Results for crystals that contain palladium: density of states at the Fermi level and Fermi velocity

Calculated density of states at the Fermi level and Fermi velocity for 6 crystals that contain palladium are tabulated here. Method: PBE, program: FLEUR. Structures were relaxed beforehand with PBEsol.

```
crystal           DOS at the Fermi level (states/eV per atom)  mean Fermi velocity (×10⁵ m/s)
Fe2CoPd (P4/mmm)                                        0.937                            3.67
InFeAgPd (F-43m)                                        0.629                            4.37
InAgPdRe (F-43m)                                        0.558                            4.51
MnInAgPd (F-43m)                                        0.477                            6.58
PdPtGe2 (P4mm)                                          0.161                            9.49
InCuAgPd (F-43m)                                        0.324                           11.17
```

Where the density of states at the Fermi level is higher, the Fermi velocity is lower in most cases. The comparison between InCuAgPd and PdPtGe2 breaks the pattern. The density of states at the Fermi level is 0.324 states/eV per atom for InCuAgPd and 0.161 states/eV per atom for PdPtGe2, but the Fermi velocity of InCuAgPd, 11.17 ×10⁵ m/s, is higher than the 9.49 ×10⁵ m/s found for PdPtGe2. The Fermi velocity spans 3.67 ×10⁵ m/s (Fe2CoPd) to 11.17 ×10⁵ m/s (InCuAgPd).